Films with (001) faces: mean nearest-neighbour distance and surface energy

I ran PBEsol calculations in VASP 6.6.1 for 9 films with (001) faces, and the table collects the resulting mean nearest-neighbour distance and surface energy.

| crystal | crystal structure | film | mean nearest-neighbour distance (Å) | surface energy (J/m²) |
|---|---|---|---|---|
| ZrHfO4(001) | P2_1 | 15.6 Å | 2.0467 | 2.240 |
| Cu(001) | fcc | 7.1 Å | 2.4905 | 1.794 |
| IrAs2(001) | P2_1/c | 11.4 Å | 2.3967 | 1.373 |
| HfO2(001) | I4_1/amd | 13.1 Å | 2.0489 | 1.368 |
| PdSi(001) | Pmmn | 20.0 Å | 2.4432 | 1.235 |
| Al(001) | fcc | 6.0 Å | 2.8384 | 1.091 |
| ScP(001) | rock salt | 5.3 Å | 2.6034 | 0.886 |
| MgZnO2(001) | I4_1/amd | 8.5 Å | 2.1027 | 0.861 |
| CoO(001) | rock salt | 6.2 Å | 2.0573 | 0.723 |

Comparing the surface energy with the mean nearest-neighbour distance across the table, no obvious trend shows up.